Below are maximum atomic spin moment and gap between filled and empty levels of 11 point defects in crystals that contain aluminium, all computed with RPBE using VASP. The geometries come from an earlier PBEsol relaxation.

\begin{tabular}{lrrrr}
\hline
crystal & crystal structure & defect & max. spin moment of an atom (μB) & gap between filled and empty levels (eV) \\
\hline
Al2SeS & – & 7.14\% Cd, sheet & 0.1 & 0.404 \\
Na3AlP2 & Ibam & Si-doped, cell of 24 atoms & 0.2 & 0.108 \\
AlB3N4 & Amm2 & N vacancy (next to 4 B), cell of 47 atoms & 0.2 & 0.190 \\
LiAlO2 & R-3m & Al vacancy, cell of 63 atoms & 0.3 & 0.000 \\
Al3InO6 & R3 & Al vacancy (site 2 of 3), cell of 39 atoms & 0.3 & 0.000 \\
AlGaO3 & Cm & Ga vacancy (6-fold site), cell of 29 atoms & 0.4 & 0.027 \\
Al3NO3 & R-3m & N interstitial, cell of 29 atoms & 0.5 & 1.139 \\
YScAl4N6 & Cm & Al vacancy (site 2 of 2), cell of 35 atoms & 0.5 & 0.308 \\
NaAlSi2O6 & C2/c & Al vacancy, cell of 39 atoms & 0.5 & 0.000 \\
Mn4Al11 & P-1 & Ge-doped, cell of 30 atoms & 1.1 & 0.109 \\
ScAlO3 & R3 & Mn-doped, cell of 40 atoms & 3.6 & 0.745 \\
\hline
\end{tabular}

The 3 crystals that contain nitrogen have a mean gap between filled and empty levels of 0.546 eV, the others one of 0.174 eV. The gap between filled and empty levels and the maximum atomic spin moment show no clear relation in this table.